# Results for films that contain arsenic: density of states near the Fermi level and work function

Every value in the table below is a calculated one: CP2K was used with PBE to obtain the density of states near the Fermi level and work function of 15 films that contain arsenic. The structures themselves come from an earlier relaxation with PBEsol, not from the method used for the properties.

```
crystal           crystal structure                     film  DOS within 0.2 eV of the Fermi level (states/eV per atom)  work function (eV)
LiAuAsCl(010)                  Pmmn                   14.3 Å                                                      0.157               4.867
Ta5As4(110)                    I4/m                   13.8 Å                                                      0.429               3.989
SrNiCuAs2(100)                I-4m2                    8.3 Å                                                      0.446               3.748
BaNbMnAs2(100)                I-4m2                    4.0 Å                                                      0.477               4.011
Cu2As(100)                   P4/nmm                    5.6 Å                                                      0.505               4.734
NiRhAs(100)                  P4/nmm                    8.9 Å                                                      0.537               4.863
Nb3Si3GeAs2(100)                  –  10 Å, Ge at the surface                                                      0.549               4.545
Mo5As4(110)                    I4/m                   13.5 Å                                                      0.566               4.102
BaCo2As2(101)                I4/mmm                    7.3 Å                                                      0.604               3.745
Ni2BiAs(11-20)                P-6m2                    7.6 Å                                                      0.637               4.540
AlWAs(110)                     I4mm                    7.0 Å                                                      0.688               4.091
Nb2AsP(010)                    Imm2                    8.5 Å                                                      0.697               4.549
TaNbAsP(010)                   Imm2                    8.5 Å                                                      0.700               4.691
LaRu2As2(100)                I4/mmm                    6.3 Å                                                      0.749               3.966
SrRu2As2(100)                I4/mmm                    8.3 Å                                                      0.822               4.047
```

We looked for a connection between density of states near the Fermi level and work function in these data but found none that is clear.